Single layers: ionisation energy and band gap

Calculations with HSE06 in VASP gave the ionisation energy and band gap of 11 single layers, which are collected in this table. All crystals were taken in structures that had already been relaxed with PBE.

| crystal | ionisation energy (eV) | band gap (eV) |
|---|---|---|
| In2TlI3 | 5.29 | 2.9 |
| Ta2NiS5 | 5.72 | 0.3 |
| Zr2Hf2TeSe3S4 | 5.98 | 1.0 |
| Si2GeP3 | 6.23 | 2.5 |
| Zr2TiSe2S4 | 6.33 | 1.2 |
| CuBr | 6.40 | 3.2 |
| HfSn3Se2S6 | 7.12 | 1.4 |
| GeSnS4 | 7.16 | 1.8 |
| PbIF | 7.21 | 3.2 |
| Pb3BrCl5 | 7.96 | 4.0 |
| CaCdCl4 | 9.01 | 5.5 |

The ionisation energy tended to follow the band gap. Crystals whose band gap was larger generally showed a higher ionisation energy. One counterexample was In2TlI3, whose band gap of 2.9 eV was larger than that of Zr2TiSe2S4, at 1.2 eV. Its ionisation energy, 5.29 eV, was nevertheless lower than the 6.33 eV found for Zr2TiSe2S4. The ionisation energy ranged from 5.29 eV for In2TlI3 to 9.01 eV for CaCdCl4.